Calculated estimated Vickers hardness and mean nearest-neighbour distance for crystals that contain aluminium

Each row of the table is one of 14 crystals that contain aluminium. The columns hold estimated Vickers hardness and mean nearest-neighbour distance. These were obtained from calculations with PBEsol in the unnamed code.

```
crystal	estimated Vickers hardness (GPa)	mean nearest-neighbour distance (Å)
AlIn5Sb3As3 (P3m1)	4	2.66
InAlSb2 (R3m)	4	2.70
Al3GaIn2Sb6 (P3m1)	4	2.69
AlIn5As2P4 (P3m1)	4	2.43
AlGaInSb2P (C222_1)	5	2.56
Al4SbAs3 (Cm)	5	2.48
Al5InAs6 (Pmm2)	6	2.47
Al4SbAs2P (Cm)	6	2.44
AlInP2 (R3m)	6	2.41
Al6As5P (P3m1)	6	2.43
AlGaIn2P4 (Cm)	6	2.40
Al5Ga3As4P4 (Cm)	6	2.36
Al2Ga4As5P (C222)	7	2.42
AlB3As2P2 (Fmm2)	14	2.06
```

Sorting by mean nearest-neighbour distance gives a rough picture of the estimated Vickers hardness. Crystals with a larger mean nearest-neighbour distance mostly have a lower estimated Vickers hardness. The tendency does not hold for every pair. For AlGaInSb2P, the mean nearest-neighbour distance is larger than for AlIn5As2P4 (2.56 Å and 2.43 Å), but the estimated Vickers hardness is higher (5 GPa and 4 GPa). For InAlSb2, the mean nearest-neighbour distance is 2.70 Å. No other crystal in the table reaches this value. At the other end, AlB3As2P2 has the smallest mean nearest-neighbour distance, 2.06 Å. The results say nothing about whether every crystal can be made. Some of these crystals exist only on paper.